The table below lists the band gap and ionisation energy of 19 films that contain calcium, as calculated with HSE06@PBE in GPAW. These calculations start from structures relaxed in a preceding step with PBEsol.

```
crystal,crystal structure,film,band gap (eV),ionisation energy (eV)
CaLiP(10-10),P-62m,12.0 Å,1.57,3.294
CaMgO4(001),P2_1/c,5.2 Å,4.96,6.028
CaMg3Zn2O6(10-10),–,"10 Å, Ca at the surface",2.12,4.219
Ca2NCl(11-20),R-3m,5.4 Å,1.51,3.391
CaCdF4(11-20),R-3m,5.7 Å,5.95,8.415
CaC2(010),C2/c,4.1 Å,4.83,6.733
Ca2SbCl(11-20),P3m1,9.2 Å,1.90,4.365
Rb2CaH4(001),I4/mmm,14.6 Å,4.16,4.791
CaZn2Sb2(0001),–,"8 Å, Zn at the surface",0.90,5.368
BaCaTe2(110),–,"10 Å, Ca at the surface",2.43,5.101
CaCl2(111),–,"8 Å, Cl at the surface",6.57,8.306
CaClF(111),–,"8 Å, F at the surface",6.41,7.709
CaSeO4(001),I4_1/a,5.8 Å,5.66,8.919
CaO(001),rock salt,11.9 Å,4.33,5.324
Ca2SnO4(100),Pbam,8.6 Å,3.23,6.923
BaCa2F6(10-10),P-3m1,3.5 Å,7.91,9.671
CaCdS2O8(010),Amm2,6.9 Å,5.77,8.922
Ca3Mo3S4O8(001),–,"8 Å, S at the surface",2.90,7.108
CaHfO2F2(11-20),R3m,7.4 Å,5.77,6.896
```

The two properties tend to move together: where the ionisation energy is higher, the band gap is usually larger too. The tendency does not hold for CaZn2Sb2(0001) and CaMg3Zn2O6(10-10). Here the crystal with the higher ionisation energy is CaZn2Sb2(0001) (5.368 eV against 4.219 eV), but the band gap of CaZn2Sb2(0001) (0.90 eV) is smaller than that of CaMg3Zn2O6(10-10) (2.12 eV).